## Cadmium-doped crystals: change in volume per atom, distance to the site's neighbours and maximum gap near the Fermi level

For 7 cadmium-doped crystals, the change in volume per atom, distance to the site's neighbours and maximum gap near the Fermi level were calculated with PBEsol. The calculations were run in VASP, and the results are collected in the table.

| crystal | crystal structure | defect | change in volume (%) | mean distance to neighbours (Å) | max. gap near the Fermi level (eV) |
|---|---|---|---|---|---|
| LiNbO3 | C2/m | Cd-doped, cell of 30 atoms | 4.5 | 2.2638 | 3.3 |
| MgZnSiO4 | I2_12_12_1 | Cd-doped, cell of 28 atoms | 2.7 | 2.1655 | 3.1 |
| Ag3AsSe4 | I-42m | Cd-doped, cell of 32 atoms | 1.0 | 2.6445 | 0.7 |
| GaP | wurtzite | Cd-doped, cell of 36 atoms | 1.0 | 2.4829 | 1.2 |
| Al2PbS4 | Cccm | Cd-doped, cell of 28 atoms | 0.3 | 2.5162 | 2.5 |
| GaIn2P3 | P3m1 | Cd-doped, +0.5% biaxial strain in the (0001) plane, cell of 24 atoms | 0.2 | 2.5214 | 0.4 |
| AlIn4P5 | R3m | Cd-doped, cell of 30 atoms | −0.3 | 2.5179 | 0.8 |

For Cd-doped LiNbO3, a maximum gap near the Fermi level of 3.3 eV is calculated, which is the largest in the table. The smallest maximum gap near the Fermi level is that of Cd-doped GaIn2P3, 0.4 eV. A tendency can be seen for the maximum gap near the Fermi level to be smaller in crystals whose distance to the site's neighbours is larger.

Cd-doped LiNbO3 and Cd-doped MgZnSiO4 go against this. Although the distance to the site's neighbours of Cd-doped LiNbO3 (2.2638 Å) is larger than that of Cd-doped MgZnSiO4 (2.1655 Å), a larger maximum gap near the Fermi level is obtained for Cd-doped LiNbO3: 3.3 eV against 3.1 eV. For Cd-doped Al2PbS4 and Cd-doped AlIn4P5, almost equal values of distance to the site's neighbours are found, 2.5162 Å and 2.5179 Å, while the maximum gap near the Fermi level differs clearly: 2.5 eV against 0.8 eV.